Here I collect 14 crystals of space group C2/m that contain nickel together with their Debye temperature, formation energy and maximum zone-centre phonon frequency without LO shift. All values come from my own PET-OMat-S calculations in UPET 0.3.1.

```
crystal     elastic Debye temperature (K)  formation energy (eV/atom)  max. phonon at Γ, no LO shift (cm⁻¹)
Al2NiRh                               382                       -0.57                                   359
Na4NiPdAs4                            218                       -0.39                                   315
In2NiPd                               279                       -0.33                                   226
ZnNiPt2                               293                       -0.28                                   234
ZnGa4Ni                               250                       -0.16                                   235
MnNiSb6                               284                       -0.08                                   270
MnFeCo2Ni4                            473                       -0.05                                   300
CoNi3Pt2                              374                       -0.05                                   266
CrNiB8                               1005                       -0.04                                   895
NiCu6                                 368                        0.00                                   259
MnCoNi2                               435                        0.01                                   276
Fe2Co4Ni                              395                        0.02                                   271
Ni3Pd2                                353                        0.03                                   248
FeNiB8                                893                        0.05                                   898
```

At one end of the range in Debye temperature stands CrNiB8 with 1005 K, at the other Na4NiPdAs4 with 218 K. If I compare two crystals from the table, the one with the higher Debye temperature more often than not has the higher maximum zone-centre phonon frequency without LO shift. Not every pair fits. For NiCu6 and Na4NiPdAs4 the Debye temperature is 368 K and 218 K, the maximum zone-centre phonon frequency without LO shift 259 cm⁻¹ and 315 cm⁻¹, so NiCu6 has the lower maximum zone-centre phonon frequency without LO shift in spite of its higher Debye temperature.